## Table of densities for crystals that contain silver

The following values of densities for 11 crystals that contain silver are calculated, not measured. The calculations used MACE-MPA-0 as implemented in MACE. Mean atomic masses are taken from the chemical formula rather than from the calculations.

| crystal | structure | density (g/cm³) | mean atomic mass (u) |
|---|---|---|---|
| Na12In2CuAgO8 | Amm2 | 2.99 | 33.5 |
| LiAgH3 | R3c | 4.06 | 23.6 |
| Cu3Ag2BrCl4 | R3m | 4.47 | 62.8 |
| LiAg4Cl5 | C2/m | 4.78 | 61.6 |
| GaAg2BiS4 | I-42m | 5.13 | 77.8 |
| Al3NiAg | P3m1 | 5.23 | 49.5 |
| Cd2Ag2AsPO8 | Amm2 | 5.85 | 48.2 |
| In3AgO2 | R-3m | 6.07 | 80.7 |
| Ca3Ag8 | Im-3m | 6.41 | 89.4 |
| In4CuAg | I422 | 8.02 | 105.1 |
| In3CuAg2Au9 | P3m1 | 12.62 | 159.8 |

Crystals with a higher mean atomic mass generally have a higher density as well, though not without exception. Compare Cu3Ag2BrCl4 and Cd2Ag2AsPO8: the mean atomic mass is higher for Cu3Ag2BrCl4 (62.8 u as opposed to 48.2 u), yet the density of Cu3Ag2BrCl4 is lower, at 4.47 g/cm³ against 5.85 g/cm³. The lower density of Cu3Ag2BrCl4 compared with Cd2Ag2AsPO8, despite its heavier atoms, comes from its larger volume per atom, 23.3 Å³ against 13.7 Å³. As density is mean atomic mass over volume per atom, this accounts for the difference. The highest density here belongs to In3CuAg2Au9 (12.62 g/cm³), and the lowest to Na12In2CuAgO8 (2.99 g/cm³).